The table below lists the maximum zone-centre phonon frequency without LO shift, Poisson's ratio, mean nearest-neighbour distance and bulk modulus of 13 crystals of space group R3m, all calculated with MACE-MPA-0 in MACE 0.3.16.

```
crystal       max. phonon at Γ, no LO shift (cm⁻¹)  Poisson's ratio  mean nearest-neighbour distance (Å)  bulk modulus (GPa)
CdSnPb2Se4                                     165            0.342                               3.0026                47.6
GaIn4Sb3As2                                    203            0.313                               2.7185                45.5
AlCu2Ag                                        260            0.340                               2.6044               100.9
Al4Sb2AsP                                      386            0.311                               2.5054                65.8
Ga2In3AsP4                                     339            0.302                               2.5042                66.2
AlNiCu2                                        318            0.328                               2.4922               133.7
ZnAlPSe                                        411            0.309                               2.3895                74.6
ZnCuTeS                                        266            0.370                               2.3736                52.2
Co2Ni2IrSi10                                   359            0.365                               2.3295               179.6
MgSnN2                                         633            0.309                               2.0694               129.0
TiVC                                           566            0.409                               2.0566               173.3
TiSbO3                                         439            0.338                               2.0166                95.2
Zn4CuO5                                        512            0.379                               1.9941               125.9
```

In most rows, mean nearest-neighbour distance and maximum zone-centre phonon frequency without LO shift pull in opposite directions: a larger mean nearest-neighbour distance usually comes with a lower maximum zone-centre phonon frequency without LO shift. One pair that goes against it is Al4Sb2AsP and ZnCuTeS. Although Al4Sb2AsP has the larger mean nearest-neighbour distance, 2.5054 Å compared with 2.3736 Å, its maximum zone-centre phonon frequency without LO shift of 386 cm⁻¹ is higher than the 266 cm⁻¹ of ZnCuTeS. ZnAlPSe and Co2Ni2IrSi10 likewise do not follow the rule. The mean nearest-neighbour distance of ZnAlPSe is 2.3895 Å and thus larger than that of Co2Ni2IrSi10 at 2.3295 Å, whereas the maximum zone-centre phonon frequency without LO shift of ZnAlPSe, 411 cm⁻¹, is higher than that of Co2Ni2IrSi10, 359 cm⁻¹. CdSnPb2Se4 has the lowest maximum zone-centre phonon frequency without LO shift in the set, 165 cm⁻¹, while that of MgSnN2 is the highest, at 633 cm⁻¹.